**Computed density and mean nearest-neighbour distance: crystals that contain boron**

For this exercise we took 21 crystals that contain boron and calculated their density and mean nearest-neighbour distance with PET-OMat-S, using UPET 0.3.1. The results are in the table.

```
crystal    structure  density (g/cm³)  mean nearest-neighbour distance (Å)
YB3O6           Ibam            3.599                                1.485
BaTiB2O6         R-3            4.020                                1.583
ScB4N5           R3m            3.600                                1.609
B3PN2          I-4m2            3.293                                1.674
ScAlB2N4        P3m1            3.409                                1.702
InB3N4         P-43m            5.167                                1.718
B2PN           P-4m2            3.152                                1.741
CrFeB8          C2/m            4.389                                1.783
Na3BN2        P2_1/c            2.118                                1.913
Al2CuB6         C2/m            3.963                                1.931
ZnBC           P-6m2            4.894                                1.954
Cr2WB3          Amm2            9.675                                2.002
B4SbP3         I-42m            4.072                                2.006
Co3AlB         Pm-3m            6.691                                2.037
MnFe4SiB2     I4/mcm            6.992                                2.109
B2SbAs            Cm            5.599                                2.140
B2BiAs         P-4m2            7.331                                2.196
GaBSbP3         P3m1            4.089                                2.209
InBAs2          P3m1            5.450                                2.249
AlB3Sb4         Amm2            5.315                                2.350
NaAuB2Te4       I422            6.654                                2.483
```

Looking down the mean nearest-neighbour distance column, we found the largest value for NaAuB2Te4 (2.483 Å) and the smallest for YB3O6 (1.485 Å). The mean nearest-neighbour distance and the density tended to move together. Crystals whose mean nearest-neighbour distance was larger mostly had a density that was higher. Not all crystals followed this. Compared with BaTiB2O6, Na3BN2 had a larger mean nearest-neighbour distance, 1.913 Å against 1.583 Å, and still a lower density, 2.118 g/cm³ against 4.020 g/cm³. A close look at B2BiAs and GaBSbP3 was useful. Their mean nearest-neighbour distance was almost equal, 2.196 Å and 2.209 Å, yet the density was 7.331 g/cm³ for B2BiAs and 4.089 g/cm³ for GaBSbP3.